Take 7 crystals that contain bromine. Their band gaps were worked out with BLYP in Quantum ESPRESSO 7.5, and that is what the table shows. The crystal structures were relaxed beforehand with r2SCAN, and these calculations start from those structures. Keep in mind that the mean atomic mass is fixed by the formula and isn't calculated.

| crystal | structure | mean atomic mass (u) | band gap (eV) |
|---|---|---|---|
| CsPbBr3 | cubic perovskite | 116.0 | 1.8 |
| RbPbBr3 | cubic perovskite | 106.5 | 1.7 |
| KPbBr3 | cubic perovskite | 97.2 | 1.7 |
| CsGeBr2Cl | Cm | 80.2 | 1.5 |
| K2PtI3Br | Amm2 | 104.8 | 1.1 |
| Pb2BrN | R-3m | 127.1 | 0.0 |
| K2CuPbBr6 | Fm-3m | 82.8 | 0.0 |

If you try to line up the mean atomic masses against the band gaps, no clear pattern comes out for these crystals.